Formation energy, volume per atom and density for a set of crystals that contain tantalum

We report here the formation energy, volume per atom and density of 11 crystals that contain tantalum, each calculated with r2SCAN+D3(BJ) in VASP.

```
crystal    structure  formation energy (eV/atom)  volume per atom (Å³)  density (g/cm³)
TaV2ReS8        P2/m                      -0.938                 17.99            5.580
TaReMo2S8       P2/m                      -0.771                 18.09            6.237
TaW3S8         P-6m2                      -1.038                 18.30            7.477
ScTaP2Cl2      P-6m2                      -0.515                 19.25            5.158
Ta3NbS8          R3m                      -1.267                 19.45            6.347
TaNbW2Se8      P-6m2                      -0.769                 21.30            8.272
Ta4Se5S3          Cm                      -1.057                 21.30            7.891
TaInSe4        P-6m2                      -0.516                 23.71            7.140
TaAsI          P-6m2                      -0.214                 23.77            8.912
TaSbI          P-6m2                       0.011                 26.32            9.036
TaIrTe4       Pmn2_1                      -0.424                 26.59            9.196
```

Across the table, volume per atom and density broadly rise together. One departure from this trend involves ScTaP2Cl2 and TaReMo2S8: although the volume per atom of ScTaP2Cl2 is larger (19.25 Å³ versus 18.09 Å³), its density, 5.158 g/cm³, is lower than that of TaReMo2S8, 6.237 g/cm³. A further exception is Ta3NbS8 compared with TaW3S8: its volume per atom is larger (19.45 Å³ against 18.30 Å³), yet its density is lower (6.347 g/cm³ against 7.477 g/cm³). The density follows from the mean atomic mass and the volume per atom as their quotient. For masses in u and volumes in Å³, the conversion factor to g/cm³ is 1.6605. The 5 crystals that contain sulfur have a mean volume per atom of 19.03 Å³, compared with 23.49 Å³ for the rest.